Formation energy, Young's modulus, elastic constant C13 and bulk modulus of crystals of three elements

The formation energy, Young's modulus, elastic constant C13 and bulk modulus shown here were calculated for 15 crystals of three elements with UPET at the PET-OMAD-S level.

```
crystal	formation energy (eV/atom)	Young's modulus (GPa)	C13 (GPa)	bulk modulus (GPa)
Ba5Br8Cl2 (P4/n)	-2.41	27	18.1	23.9
NaScPd2 (P4/mmm)	-0.54	57	36.5	48.6
Tl2PdSi2 (P-3m1)	0.15	30	48.5	56.4
GaInSe2 (P4/mmm)	-0.39	53	44.0	59.7
Sn4PbS5 (I4/mmm)	-0.48	66	15.9	59.8
AgPtBi2 (P-3m1)	-0.14	65	58.6	79.1
CuAu5Sn6 (R-3)	-0.18	68	61.9	84.5
Hf2CdAg (P4mm)	-0.13	113	83.4	97.3
InAg2Au (P3m1)	0.01	69	85.7	100.1
MgZnAg6 (P4/mmm)	-0.10	101	84.6	100.3
TaSi5C6 (R3)	-0.07	315	105.1	202.3
Sc2GaN3 (I4/mmm)	-1.41	358	136.2	204.2
Zr2TiC3 (I4/mmm)	-0.86	371	79.3	217.8
Zr2MoN3 (P-3m1)	-1.41	217	189.5	265.7
TiMoN2 (R-3m)	-1.13	312	249.8	295.9
```

At 249.8 GPa, the elastic constant C13 of TiMoN2 is the highest in the table. At 15.9 GPa, that of Sn4PbS5 is the lowest. For most crystals, the higher the elastic constant C13, the higher the bulk modulus. InAg2Au and Zr2TiC3 go against this. InAg2Au has the higher elastic constant C13 (85.7 GPa against 79.3 GPa), yet its bulk modulus, 100.1 GPa, is lower than that of Zr2TiC3, 217.8 GPa. A mean elastic constant C13 of 191.8 GPa holds for the 3 crystals that contain nitrogen. The rest average 60.1 GPa.